Computed substitution energy, distance to the site's neighbours, maximum gap near the Fermi level and change in volume per atom for niobium-doped crystals

The table lists 11 niobium-doped crystals with their substitution energy, distance to the site's neighbours, maximum gap near the Fermi level and change in volume per atom. All values come from PBE+D3(BJ) calculations run in GPAW.

| crystal | crystal structure | defect | substitution energy (eV) | mean distance to neighbours (Å) | max. gap near the Fermi level (eV) | change in volume (%) |
|---|---|---|---|---|---|---|
| WMoTe4 | P-6m2 | Nb-doped, cell of 24 atoms | −0.4 | 2.745 | 0.43 | −0.48 |
| WTeSe | Cm | Nb-doped, cell of 24 atoms | −0.8 | 2.708 | 0.65 | 0.62 |
| WSe2 | P6_3/mmc | Nb-doped, cell of 24 atoms | −0.8 | 2.562 | 0.74 | 0.22 |
| WMoSe4 | P-6m2 | Nb-doped, −1.2% biaxial strain in the (0001) plane, cell of 24 atoms | −0.3 | 2.549 | 0.73 | −0.45 |
| WMoSe2S2 | P3m1 | Nb-doped, cell of 24 atoms | −0.8 | 2.498 | 0.41 | −0.65 |
| W4Se3S5 | P3m1 | Nb-doped, cell of 36 atoms | −0.7 | 2.497 | 0.25 | 0.30 |
| WMoTe2S2 | P-6m2 | Nb-doped, cell of 24 atoms | −1.4 | 2.469 | 0.38 | 0.09 |
| W3SeS5 | Cm | Nb-doped, cell of 27 atoms | −0.9 | 2.464 | 0.81 | −0.16 |
| WSeS | P-6m2 | Nb-doped, cell of 24 atoms | −1.0 | 2.450 | 0.72 | 0.38 |
| MoS2 | P6_3/mmc | Nb-doped, +1.5% biaxial strain in the (0001) plane, cell of 24 atoms | −0.6 | 2.434 | 0.41 | −0.96 |
| WMoS4 | P-6m2 | Nb-doped, cell of 24 atoms | −0.7 | 2.434 | 0.45 | 0.26 |

For these crystals, the change in volume per atom and the maximum gap near the Fermi level show no clear link. In the table, Nb-doped W3SeS5 has the largest maximum gap near the Fermi level. That value is 0.81 eV. At the other end sits Nb-doped W4Se3S5, with 0.25 eV. These are neutral defects. Their energies count atoms as exchanged with the pure elements.